For 12 lutetium-doped crystals, the table reports the density of states near the Fermi level and change in volume per atom. These are calculated values: the unnamed code was used with r2SCAN throughout.

| crystal | crystal structure | defect | DOS within 0.4 eV of the Fermi level (states/eV per atom) | change in volume (%) |
|---|---|---|---|---|
| LaBC | I4mm | Lu-doped, cell of 24 atoms | 0.192 | -3.00 |
| ThTiB4 | Cmmm | Lu-doped, cell of 24 atoms | 0.330 | -2.45 |
| SrCu2O3 | Pmmn | Lu-doped, cell of 48 atoms | 0.308 | -1.86 |
| La2Mg17 | R-3m | Lu-doped, cell of 38 atoms | 0.419 | -1.14 |
| YC2 | I4/mmm | Lu-doped, cell of 24 atoms | 0.247 | -1.10 |
| ThIr2 | cubic Laves | Lu-doped, cell of 24 atoms | 0.787 | -0.76 |
| HfN | rock salt | Lu-doped, cell of 54 atoms | 0.269 | 0.41 |
| ScZr3Co8 | R3m | Lu-doped, cell of 48 atoms | 1.207 | 0.42 |
| Sc2C | CdI2 type | Lu-doped, cell of 27 atoms | 0.731 | 0.84 |
| Pt | fcc | Lu-doped, cell of 36 atoms | 1.328 | 1.00 |
| Nb | bcc | Lu-doped, cell of 32 atoms | 1.385 | 1.18 |
| MoP | WC type | Lu-doped, cell of 36 atoms | 0.402 | 1.91 |

Crystals with a higher density of states near the Fermi level mostly have a larger change in volume per atom as well, though not in every case. Not every pair follows the trend. Lu-doped ScZr3Co8, whose density of states near the Fermi level is higher than that of Lu-doped MoP (1.207 states/eV per atom versus 0.402 states/eV per atom), has a change in volume per atom of 0.42 %, which is smaller than the 1.91 % found for Lu-doped MoP. Another case is Lu-doped ThTiB4, whose density of states near the Fermi level of 0.330 states/eV per atom is higher than the 0.247 states/eV per atom of Lu-doped YC2, while its change in volume per atom, -2.45 %, is smaller than the -1.10 % of Lu-doped YC2. Of all crystals in the table, Lu-doped MoP has the largest change in volume per atom (1.91 %) and Lu-doped LaBC the smallest (-3.00 %).